### Data brief: ionisation energy, electron affinity and minimum direct gap of films that contain aluminium

This brief covers 16 films that contain aluminium. Their ionisation energy, electron affinity and minimum direct gap were calculated with PBEsol, run in GPAW. The crystal structures had been relaxed beforehand with PBE.

| crystal | crystal structure | film | ionisation energy (eV) | electron affinity (eV) | minimum direct gap (eV) |
|---|---|---|---|---|---|
| Al2O3(100) | C2/m | 5.8 Å | 7.034 | 2.87 | 4.20 |
| AlN(10-10) | wurtzite | 5.4 Å | 5.730 | 3.19 | 2.64 |
| AlGaInP3(11-20) | P3m1 | 4.0 Å | 5.673 | 3.61 | 2.09 |
| Al5GaAs6(10-10) | P31m | 12.1 Å | 5.356 | 4.07 | 1.63 |
| Al2GaSb3(11-20) | P3m1 | 4.4 Å | 4.926 | 3.57 | 1.46 |
| Al2SbAs(11-20) | P3m1 | 8.4 Å | 5.199 | 3.88 | 1.38 |
| AlGa2SbP2(11-20) | P3m1 | 8.1 Å | 5.070 | 4.14 | 1.23 |
| AlGa2InP4(010) | Cm | 5.9 Å | 5.670 | 4.54 | 1.14 |
| Sc3Al2BN6(11-20) | – | 9 Å, B at the surface | 3.700 | 2.92 | 1.14 |
| AlGaInAs3(010) | Imm2 | 8.3 Å | 5.047 | 4.03 | 1.09 |
| GaAlSb2(11-20) | P3m1 | 6.6 Å | 5.037 | 4.56 | 0.92 |
| AlIn2As3(010) | Cc | 6.4 Å | 5.017 | 4.57 | 0.77 |
| AlInP2(11-20) | R3m | 6.1 Å | 5.474 | 4.87 | 0.61 |
| AlGaAsN(11-20) | R3m | 5.4 Å | 5.069 | 4.82 | 0.61 |
| AlGa3AsP3(010) | Cm | 5.9 Å | 5.387 | 4.94 | 0.53 |
| GaAlP2(11-20) | R3m | 5.8 Å | 5.603 | 5.12 | 0.49 |

Of all the entries, GaAlP2(11-20) has the largest electron affinity, at 5.12 eV. The smallest electron affinity, 2.87 eV, is found for Al2O3(100). The electron affinity and the minimum direct gap broadly run in opposite directions: crystals with a larger electron affinity generally have a smaller minimum direct gap. For Al5GaAs6(10-10) and Sc3Al2BN6(11-20) the order is different: Al5GaAs6(10-10) has the larger electron affinity (4.07 eV versus 2.92 eV), while its minimum direct gap (1.63 eV) is larger than that of Sc3Al2BN6(11-20) (1.14 eV). The mean electron affinity is 4.54 eV over the 6 crystals that contain phosphorus and 3.85 eV over the remainder.